Calculations with PBEsol in the unnamed code gave the band gaps of 16 crystals that contain iodine, which the table reports. The mean atomic mass follows from the chemical formula and is not a result of the calculations.

```
crystal       structure  band gap (eV)  mean atomic mass (u)
Bi4I3BrO4          P4mm           1.56                113.38
SrHI             P4/nmm           2.96                 71.84
HgI2       2H-MoS2 type           0.00                151.46
Sr2H3I            P-3m1           1.91                 50.86
Ag3SI                R3           0.53                 96.51
NaI           NiAs type           3.51                 74.95
CsSrI3             Cmcm           3.67                120.25
MgI            wurtzite           0.00                 75.60
Tl4HgI6          P4/mnc           1.24                161.77
VI3            P6_3/mmc           0.00                107.91
SnI4              P-43m           0.94                125.26
Na2I       antifluorite           0.00                 57.63
TlI                Cmcm           1.84                165.64
KI               I4/mmm           3.90                 83.00
CsI         zinc blende           3.84                129.91
KI                   Cm           3.82                 83.00
```

The band gap of KI (I4/mmm), 3.90 eV, is close to that of CsI, 3.84 eV. Their mean atomic masses differ clearly: 83.00 u against 129.91 u. Within this table, knowing the band gap of a crystal does not indicate its mean atomic mass.